# Effective electron mass, formation energy and band gap of crystals of space group R3m that contain sulfur, calculated values

The following table holds 10 crystals of space group R3m that contain sulfur together with their effective electron mass, formation energy and band gap, all calculated by me with LDA in SIESTA.

| crystal | electron mass (mₑ) | formation energy (eV/atom) | band gap (eV) |
|---|---|---|---|
| Ga4TeSe2S | 0.1 | −0.51 | 0.5 |
| Mg5Se2S3 | 0.2 | −1.42 | 2.7 |
| NaAlSeS | 0.4 | −1.24 | 1.7 |
| Zn5Te2SeS2 | 0.1 | −0.54 | 0.3 |
| CdZnS2 | 0.1 | −0.76 | 1.4 |
| Na2Li2SeS | 0.3 | −1.26 | 2.8 |
| Bi3SbTe3S3 | 0.3 | −0.31 | 0.4 |
| Sn4SeS7 | 0.4 | −0.53 | 0.7 |
| Al4TeSe2S | 0.4 | −0.65 | 0.6 |
| Zn5Se2S3 | 0.1 | −0.75 | 1.6 |

Crystals with a higher formation energy mostly have a smaller band gap. I note an exception in Ga4TeSe2S and Zn5Te2SeS2: Ga4TeSe2S has the higher formation energy (−0.51 eV/atom, against −0.54 eV/atom for Zn5Te2SeS2), while its band gap of 0.5 eV is larger than the 0.3 eV of Zn5Te2SeS2. The 4 crystals that contain tellurium have a mean band gap of 0.5 eV. For the others the mean is 1.8 eV. I find the largest band gap for Na2Li2SeS (2.8 eV) and the smallest for Zn5Te2SeS2 (0.3 eV). Although NaAlSeS and Na2Li2SeS have nearly equal formation energies, −1.24 eV/atom and −1.26 eV/atom, their band gaps of 1.7 eV and 2.8 eV are clearly different.

The band gaps here come from LDA, which usually gives smaller values than measurement. I cannot tell from these calculations whether every crystal here can actually be made. Some of them are known only on paper.